The table below lists the defect formation energy and maximum gap near the Fermi level of 8 point defects in crystals that contain chlorine. All values were calculated with PBEsol in Quantum ESPRESSO.

<table>
<tr><th>crystal</th><th>crystal structure</th><th>defect</th><th>defect formation energy (eV)</th><th>max. gap near the Fermi level (eV)</th></tr>
<tr><td>Sr3AsCl3</td><td>Pm-3m</td><td>H interstitial, cell of 29 atoms</td><td>1.1</td><td>0.55</td></tr>
<tr><td>AgCl</td><td>rock salt</td><td>Ag vacancy, cell of 31 atoms</td><td>0.1</td><td>0.92</td></tr>
<tr><td>CsAuCl3</td><td>I4/mmm</td><td>Cl-on-Au antisite (4-fold site), cell of 30 atoms</td><td>0.9</td><td>1.39</td></tr>
<tr><td>NaAgBrCl</td><td>R3m</td><td>Br-on-Ag antisite, cell of 28 atoms</td><td>0.9</td><td>1.39</td></tr>
<tr><td>Rb2PtCl6</td><td>Fm-3m</td><td>Rb vacancy, cell of 35 atoms</td><td>5.3</td><td>1.73</td></tr>
<tr><td>Sc2BiClO4</td><td>P4/mmm</td><td>Bi vacancy, cell of 31 atoms</td><td>5.5</td><td>2.05</td></tr>
<tr><td>LaYCl6</td><td>P-6</td><td>H interstitial, cell of 25 atoms</td><td>2.6</td><td>2.19</td></tr>
<tr><td>PbCl2</td><td>fluorite</td><td>Cl vacancy, cell of 23 atoms</td><td>3.3</td><td>2.82</td></tr>
</table>

Of all the crystals in the table, the Bi vacancy in Sc2BiClO4 has the highest defect formation energy, 5.5 eV, and the Ag vacancy in AgCl has the lowest, 0.1 eV. Crystals with a larger maximum gap near the Fermi level mostly have a higher defect formation energy as well. The H interstitial in LaYCl6 and the Rb vacancy in Rb2PtCl6 go against this. With 2.19 eV, the H interstitial in LaYCl6 has the larger maximum gap near the Fermi level (for the Rb vacancy in Rb2PtCl6 it is 1.73 eV), but the defect formation energy of the H interstitial in LaYCl6, 2.6 eV, is lower than that of the Rb vacancy in Rb2PtCl6, 5.3 eV. The defect energies are for neutral defects, with atoms exchanged with the pure elements.